**Longitudinal speed of sound, elastic constant C13 and elastic constant C33 of crystals of space group P3m1**

The table lists the longitudinal speed of sound, elastic constant C13 and elastic constant C33 of 18 crystals of space group P3m1. All values were calculated with PET-OMat-S in UPET.

| crystal | longitudinal speed of sound (km/s) | C13 (GPa) | C33 (GPa) |
|---|---|---|---|
| Si5Ge5Sn2 | 5.3 | 26.83 | 132.5 |
| MgPbTeSe | 2.7 | 29.36 | 36.4 |
| ZrNb5CN5 | 8.0 | 172.32 | 563.3 |
| ZnCd7Te8 | 3.1 | 22.05 | 60.2 |
| V3Al2WC2 | 6.9 | 109.67 | 305.3 |
| ZrHfCrN3 | 6.5 | 141.48 | 287.6 |
| Ga5BP6 | 6.2 | 39.30 | 186.6 |
| Co3Ni4Ge4 | 5.2 | 91.23 | 261.2 |
| MgZn5Te3Se3 | 3.8 | 24.15 | 88.4 |
| TaGeC2 | 5.6 | 119.48 | 345.0 |
| Zn2CdCuO4 | 5.1 | 91.75 | 175.3 |
| Zr2Hf2NbVN6 | 6.6 | 188.18 | 369.0 |
| Ge6SnPb | 3.4 | 36.39 | 73.7 |
| NiCuPt | 4.7 | 117.17 | 309.0 |
| Sc2CS | 6.3 | 62.36 | 121.0 |
| TiTa2CrN4 | 5.6 | 170.68 | 318.1 |
| MgSiAs2 | 4.6 | 31.27 | 102.2 |
| Ni3PdSiGe | 5.3 | 114.37 | 199.8 |

ZrNb5CN5 has the highest longitudinal speed of sound in the table, 8.0 km/s. MgPbTeSe has the lowest longitudinal speed of sound, 2.7 km/s. Sorting by longitudinal speed of sound roughly sorts by elastic constant C33 too. Crystals with a higher longitudinal speed of sound mostly have a higher elastic constant C33. Sc2CS is an exception. Its longitudinal speed of sound is higher than that of NiCuPt (6.3 km/s against 4.7 km/s). Yet its elastic constant C33 is lower: 121.0 GPa against 309.0 GPa. For the 3 crystals that contain tellurium, the longitudinal speed of sound averages 3.2 km/s. For the remaining crystals it averages 5.7 km/s.